Below are calculated density of states near the Fermi level, mean nearest-neighbour distance and density for 11 crystals of three elements. Method: AM05, program: VASP. The mean atomic mass is simply taken from each formula and isn't part of the calculated results.

| crystal | structure | DOS within 0.2 eV of the Fermi level (states/eV per atom) | mean nearest-neighbour distance (Å) | mean atomic mass (u) | density (g/cm³) |
|---|---|---|---|---|---|
| LiMgSn | half-Heusler | 0.43 | 2.76 | 49.98 | 3.8 |
| Ti2SiGe | C2/m | 0.59 | 2.62 | 49.11 | 5.5 |
| Cd2SeS | R-3m | 0.23 | 2.75 | 83.96 | 6.6 |
| ZrMoN2 | P4/mmm | 0.62 | 2.20 | 53.80 | 8.3 |
| Al5RuW2 | P4/mmm | 0.56 | 2.68 | 75.46 | 8.6 |
| Zn2NiCu | Pmmm | 0.39 | 2.51 | 63.25 | 8.8 |
| CdNi3N | Pm-3m | 0.65 | 2.06 | 60.50 | 9.2 |
| NiPtSi2 | Pmn2_1 | 0.27 | 2.34 | 77.49 | 9.6 |
| CoNi2Ru | F-43m | 1.76 | 2.45 | 69.35 | 10.2 |
| Zn4GaRe | F-43m | 0.62 | 2.57 | 86.24 | 10.4 |
| W3Si5Ge | Cm | 0.10 | 2.60 | 84.95 | 10.4 |

Crystals with a higher mean atomic mass mostly have a higher density as well, though not in every case. This does not hold for Cd2SeS and CdNi3N, though: the mean atomic mass of Cd2SeS is higher (83.96 u compared with 60.50 u), yet its density is lower than that of CdNi3N (6.6 g/cm³ compared with 9.2 g/cm³). The atoms of Cd2SeS take up more room than those of CdNi3N (21.190 Å³ against 10.949 Å³ per atom). That alone makes Cd2SeS the less dense crystal, even though its atoms are heavier, because density is mean atomic mass over volume per atom. A similar mean atomic mass doesn't mean a similar density. Cd2SeS has 83.96 u and W3Si5Ge has 84.95 u, but their density comes out at 6.6 g/cm³ and 10.4 g/cm³.